## Table of Fermi velocity and formation energy, crystals of space group P-6m2

This table holds calculated Fermi velocity and formation energy for 7 crystals of space group P-6m2. The method was AM05, and the program was VASP 6.6.1. The mean atomic mass was not computed in these runs. It is set by the composition.

| crystal | mean atomic mass (u) | mean Fermi velocity (×10⁵ m/s) | formation energy (eV/atom) |
|---|---|---|---|
| LaPbP | 126 | 5.696 | -0.53 |
| BaPbP | 125 | 5.915 | -0.51 |
| CaPbP | 93 | 6.245 | -0.32 |
| SrPbP | 109 | 6.440 | -0.42 |
| Mg3Au | 67 | 8.664 | -0.18 |
| Cu3Au | 97 | 10.294 | 0.07 |
| Ag3Au | 130 | 12.844 | -0.02 |

Of all entries, Ag3Au shows the highest Fermi velocity, 12.844 ×10⁵ m/s. At the other end is LaPbP, with 5.696 ×10⁵ m/s. A higher formation energy usually goes with a higher Fermi velocity in this table. The trend fails for CaPbP against SrPbP. Formation energy: -0.32 eV/atom and -0.42 eV/atom. Fermi velocity: 6.245 ×10⁵ m/s and 6.440 ×10⁵ m/s. The Fermi velocity of CaPbP is lower despite the higher formation energy. CaPbP 6.245 ×10⁵ m/s, SrPbP 6.440 ×10⁵ m/s, BaPbP 5.915 ×10⁵ m/s. Here one element moves down its group, but the Fermi velocity neither rises nor falls all the way. Among the 4 crystals that contain lead, the mean Fermi velocity is 6.074 ×10⁵ m/s. Among the others it is 10.601 ×10⁵ m/s.